I computed Fermi velocity and density of states near the Fermi level for 10 crystals of space group F-43m with r2SCAN+rVV10, using VASP. The results are in the table. The geometries come from an earlier PBE relaxation. The mean atomic mass follows from the formula alone.

| crystal | mean Fermi velocity (×10⁵ m/s) | mean atomic mass (u) | DOS within 0.2 eV of the Fermi level (states/eV per atom) |
|---|---|---|---|
| NbAlAgRu | 2.6 | 82 | 1.0 |
| Mn2CoGe | 2.8 | 60 | 0.9 |
| TaAlAgRu | 2.7 | 104 | 0.9 |
| InNiCuPd | 6.2 | 86 | 0.5 |
| NiCuAgSn | 8.6 | 87 | 0.4 |
| CoCu2Au | 8.8 | 96 | 0.4 |
| Cu2AuPt | 7.9 | 130 | 0.3 |
| Mn2CoSn | 5.7 | 72 | 0.3 |
| Li2AgSn | 10.2 | 60 | 0.3 |
| InCu2Au | 13.2 | 110 | 0.3 |

Where the Fermi velocity is higher, the density of states near the Fermi level is mostly lower. Compare NiCuAgSn and Mn2CoSn. The Fermi velocity of NiCuAgSn is higher (8.6 ×10⁵ m/s against 5.7 ×10⁵ m/s), but its density of states near the Fermi level, 0.4 states/eV per atom, is higher than that of Mn2CoSn, 0.3 states/eV per atom. Crystals that contain gold (3 of them) show a mean Fermi velocity of 10.0 ×10⁵ m/s. The others show 5.5 ×10⁵ m/s.